Below are calculated values of the density of states near the Fermi level and maximum shift of a host atom for 9 point defects in crystals that contain carbon, obtained with PBE in VASP.

```
crystal    crystal structure                                             defect  DOS within 0.4 eV of the Fermi level (states/eV per atom)  max. shift of a host atom (Å)
Si7C                   P-43m                 Si-on-C antisite, cell of 32 atoms                                                       0.05                          0.357
ZrHf4C5                 R-3m  Zr-on-Hf antisite (site 2 of 2), cell of 30 atoms                                                       0.15                          0.014
YB2C2                 P4/mbm                   H interstitial, cell of 31 atoms                                                       0.15                          0.185
TiTaSi2C4               P3m1                   O interstitial, cell of 33 atoms                                                       0.17                          0.097
ZrHf3CN3                 R3m         Hf vacancy (site 2 of 3), cell of 31 atoms                                                       0.23                          0.111
ZrTa5C6                P-3m1          C vacancy (site 2 of 3), cell of 35 atoms                                                       0.30                          0.117
TaNb3C4                Pm-3m                       Ta vacancy, cell of 31 atoms                                                       0.34                          0.068
NbW2CN2                 P3m1          N vacancy (next to 6 W), cell of 23 atoms                                                       0.35                          0.029
WSiC2                 P6_3mc                   W interstitial, cell of 33 atoms                                                       0.39                          1.605
```

- The largest maximum shift of a host atom in the table belongs to the W interstitial in WSiC2, at 1.605 Å, while the Zr-on-Hf antisite in ZrHf4C5 has the smallest, at 0.014 Å.
- Sorting the crystals by maximum shift of a host atom gives no clear ordering of the density of states near the Fermi level.
- Taken as a group, the 3 crystals that contain silicon average 0.686 Å in maximum shift of a host atom, against 0.087 Å for all other entries.